### Calculated values of minimum direct gaps across crystals of three elements

Below we give the minimum direct gaps for 13 crystals of three elements, as calculated with HSE06 in Quantum ESPRESSO 7.5. All calculations use structures that we first relax with PBE. The mean atomic mass column reflects the composition only and is not a result of the calculations.

```
crystal	structure	minimum direct gap (eV)	mean atomic mass (u)
PH4F	P6_3mc	7.2	9
LiBeP	P4/nmm	2.3	16
Li3BrCl2	P-6m2	5.7	29
MgZnO2	P-4m2	3.4	30
RbKH2	P4/mmm	3.8	32
ScNbO4	P-4m2	3.5	34
KNbO3	R3m	4.7	36
Na3BrCl2	P-6m2	5.0	37
SrTiO3	Amm2	4.0	37
CsClO4	F-43m	7.1	39
K3BrCl2	P-6m2	5.5	45
VCoSi	half-Heusler	1.9	46
CsKBr2	R-3m	5.3	83
```

PH4F has the largest minimum direct gap in the table (7.2 eV), and VCoSi has the smallest minimum direct gap (1.9 eV). No systematic connection between mean atomic mass and minimum direct gap appears in these data. Along the series Li3BrCl2 5.7 eV, Na3BrCl2 5.0 eV, K3BrCl2 5.5 eV, only one element changes, moving down a group, but the minimum direct gap neither rises nor falls throughout.